Crystals that contain fluorine compared by band gaps

Tabulated are calculated band gaps (r2SCAN+rVV10, VASP 6.6.1) for 7 crystals that contain fluorine. Structures were relaxed beforehand with PBE+D3(BJ). Mean atomic masses derive from the chemical formulas, not from the calculations.

```json
[
  {"crystal": "NbPF", "structure": "P-6m2", "band gap (eV)": 0.0, "mean atomic mass (u)": 47.6},
  {"crystal": "GeSnF8", "structure": "C2/m", "band gap (eV)": 4.2, "mean atomic mass (u)": 34.3},
  {"crystal": "SnF4", "structure": "I4/mmm", "band gap (eV)": 3.9, "mean atomic mass (u)": 38.9},
  {"crystal": "InH4NF4", "structure": "I4/mcm", "band gap (eV)": 4.7, "mean atomic mass (u)": 20.9},
  {"crystal": "AlCuF4", "structure": "Cmmm", "band gap (eV)": 0.9, "mean atomic mass (u)": 27.8},
  {"crystal": "WPF", "structure": "P-6m2", "band gap (eV)": 0.0, "mean atomic mass (u)": 77.9},
  {"crystal": "Ca2CdSnF8", "structure": "P4mm", "band gap (eV)": 2.8, "mean atomic mass (u)": 38.6}
]
```

A mean band gap of 3.6 eV holds for the 3 crystals that contain tin, compared with 1.4 eV for the others. Where the mean atomic mass is higher, the band gap is usually smaller. SnF4 and AlCuF4 run against this trend. The mean atomic mass of SnF4 is higher (38.9 u against 27.8 u), but its band gap is larger (3.9 eV against 0.9 eV).